# Table of elastic constant C33 and elastic constant C12 for crystals of two elements

For 14 crystals of two elements, the elastic constant C33 and elastic constant C12 were computed with SevenNet-0, using SevenNet 0.13.0. The results are given in the table. Keep in mind that the mean atomic mass is taken from the formula and is not an outcome of the calculations.

| crystal | structure | C33 (GPa) | C12 (GPa) | mean atomic mass (u) |
|---|---|---|---|---|
| Ta6Nb | R-3 | 203.7 | 184.2 | 168.4 |
| Zr3Au4 | R-3 | 169.8 | 137.3 | 151.7 |
| Pt2Sb3 | P6_3/mmc | 120.6 | 136.6 | 151.1 |
| MnIr | P4/mmm | 372.4 | 68.2 | 123.6 |
| TaAg4 | I4/m | 112.7 | 92.5 | 122.5 |
| CoW | WC type | 541.2 | 352.1 | 121.4 |
| Ba3P | P6_3/mcm | 61.7 | 0.1 | 110.7 |
| Cd2Pd | I4/mcm | 95.4 | 67.0 | 110.4 |
| CoAg2 | CdI2 type | 120.3 | 119.7 | 91.6 |
| NbCu | R-3m | 274.9 | 134.8 | 78.2 |
| TiPd | P4/mmm | 245.1 | 138.3 | 77.1 |
| Ga2O3 | R-3c | 311.9 | 171.1 | 37.5 |
| Si9Sn | I-4 | 120.5 | 53.3 | 37.1 |
| K2O | P-3 | 18.3 | 18.3 | 31.4 |

CoW has the highest elastic constant C12 in the table (352.1 GPa), and Ba3P the lowest (0.1 GPa). Crystals with a higher elastic constant C33 mostly have a higher elastic constant C12 as well, though this is a tendency and not a strict rule. MnIr and Zr3Au4 go against this trend. MnIr has the higher elastic constant C33 of the two (372.4 GPa against 169.8 GPa), yet its elastic constant C12 (68.2 GPa) is lower than that of Zr3Au4 (137.3 GPa).